We calculated the maximum shift of a host atom and defect formation energy of 16 point defects in crystals that contain silicon with r2SCAN, using VASP 6.6.1, and collect the results in the table below.

| crystal | crystal structure | defect | max. shift of a host atom (Å) | defect formation energy (eV) |
|---|---|---|---|---|
| Si3Ge3N8 | Pm | Si vacancy (site 3 of 3), cell of 27 atoms | 0.293 | 11.40 |
| Si5SnC6 | P3m1 | Si vacancy (site 2 of 5), cell of 47 atoms | 0.262 | 6.99 |
| Si11Ge | Pmm2 | Si vacancy (site 6 of 7), cell of 23 atoms | 0.216 | 3.90 |
| SiGe | zinc blende | Ge vacancy, cell of 53 atoms | 0.167 | 3.42 |
| Si3Ge | Pm | Si vacancy (site 9 of 9), cell of 23 atoms | 0.318 | 3.27 |
| HfSi5N8 | I-4 | Li interstitial, cell of 29 atoms | 0.323 | 3.24 |
| Si4GeC3 | Amm2 | Cu interstitial, cell of 33 atoms | 0.901 | 2.85 |
| CoNi3Si8 | Pmmm | Ni vacancy (site 1 of 2), cell of 23 atoms | 0.141 | 2.75 |
| Si5Sn | P2_1/m | Si vacancy (site 1 of 5), cell of 23 atoms | 0.741 | 2.73 |
| Si3Sn | P-6m2 | Sn vacancy, cell of 31 atoms | 2.867 | 2.28 |
| SiO2 | C2 | H interstitial, cell of 25 atoms | 0.006 | 2.27 |
| TiIrSi2 | Pmc2_1 | Ir vacancy, cell of 31 atoms | 1.031 | 1.78 |
| MgCuSi | P-62m | Mg-on-Si antisite (next to 3 Cu and 6 Mg), cell of 27 atoms | 0.173 | 0.88 |
| LaAlSi | I4_1md | Si-on-Al antisite, cell of 30 atoms | 0.057 | 0.35 |
| Si3C | P3m1 | Si vacancy (next to 3 C), cell of 35 atoms | 2.089 | -0.36 |
| Si11Sn | Cm | Sn-on-Si antisite (site 7 of 11), cell of 36 atoms | 0.200 | -1.36 |

The largest maximum shift of a host atom in the table belongs to the Sn vacancy in Si3Sn (2.867 Å) and the smallest maximum shift of a host atom to the H interstitial in SiO2 (0.006 Å). Within this set, the defect formation energy and the maximum shift of a host atom show no clear relation to each other. Although the defect formation energy is almost identical for the Sn vacancy in Si3Sn (2.28 eV) and the H interstitial in SiO2 (2.27 eV), the maximum shift of a host atom differs markedly, at 2.867 Å and 0.006 Å, respectively.

All defects considered are neutral, with energies given for atoms exchanged with the pure elements.